# Computed lattice parameter c and minimum direct gap for crystals of space group P31m that contain phosphorus

The table below gives lattice parameter c and minimum direct gap for 7 crystals of space group P31m that contain phosphorus. All values were obtained from PBEsol calculations carried out in the unnamed code.

| crystal | c (Å) | minimum direct gap (eV) |
|---|---|---|
| B6PN5 | 4.411 | 3.4 |
| Al5InP6 | 6.415 | 2.1 |
| Ga6PN5 | 5.365 | 1.3 |
| B6Sb5P | 5.930 | 1.0 |
| AlGa2In3P6 | 6.592 | 1.0 |
| Al3In3SbAs3P2 | 6.829 | 0.7 |
| GaIn5P6 | 6.725 | 0.7 |

The lattice parameter c and the minimum direct gap broadly move in opposite directions: a larger lattice parameter c usually goes with a smaller minimum direct gap. Compared with Ga6PN5, Al5InP6 has a larger lattice parameter c (6.415 Å versus 5.365 Å) but a minimum direct gap that is larger (2.1 eV versus 1.3 eV), contrary to the general tendency.